Using VASP, the minimum direct gaps of the 11 crystals that contain boron collected in this table were computed with r2SCAN+rVV10. Structural relaxation had been carried out separately with rev-vdW-DF2, prior to the calculations reported here. Mean atomic masses were obtained from the formulas and are not outputs of the calculations.

```
crystal           mean atomic mass (u)  minimum direct gap (eV)
B6SbN5 (P-62m)                   21.39                    0.347
AlB3As2N2 (Pmm2)                 29.66                    1.152
B3PN2 (C2/m)                     15.24                    1.228
B2PN (C2/m)                      16.65                    1.361
B6PN5 (P-62m)                    13.82                    1.488
AlB3P2N2 (Pmm2)                  18.67                    1.548
AlBN2 (P-3m1)                    16.45                    2.511
ScAl3B2N6 (P3m1)                 19.30                    3.116
BN (P6_3/mmc)                    12.41                    4.122
BN (Fmm2)                        12.41                    5.149
BN (wurtzite)                    12.41                    8.901
```

There is a general tendency for the minimum direct gap to be smaller where the mean atomic mass is higher. This does not hold for ScAl3B2N6 compared with B3PN2. With a higher mean atomic mass, 19.30 u versus 15.24 u, ScAl3B2N6 nonetheless has a larger minimum direct gap, 3.116 eV versus 1.228 eV. On average, crystals that contain phosphorus (4 of them) show a minimum direct gap of 1.406 eV, and the others one of 3.614 eV.